Band gap and lattice parameter a across crystals of space group F-43m that contain niobium

The band gap and lattice parameter a in this table come from PBE calculations in SIESTA 5.4.2 and cover 7 crystals of space group F-43m that contain niobium.

| crystal | band gap (eV) | a (Å) |
|---|---|---|
| BaNbCrPbO6 | 0.89 | 8.054 |
| SrNbCrPbO6 | 0.77 | 7.971 |
| CaTaNbO6 | 1.63 | 7.928 |
| CaNbCrPbO6 | 0.70 | 7.923 |
| ZrHfNb4 | 0.00 | 7.851 |
| TaNb2W | 0.00 | 6.548 |
| NbNiWMo | 0.00 | 6.263 |

Lattice parameter a ranges from 6.263 Å for NbNiWMo up to 8.054 Å for BaNbCrPbO6. As a rule, the larger the lattice parameter a, the larger the band gap, although the trend is not strict. One case against the trend: for BaNbCrPbO6 the lattice parameter a is 8.054 Å and the band gap is 0.89 eV, for CaTaNbO6 the lattice parameter a is 7.928 Å and the band gap is 1.63 eV. The larger lattice parameter a here comes with the smaller band gap.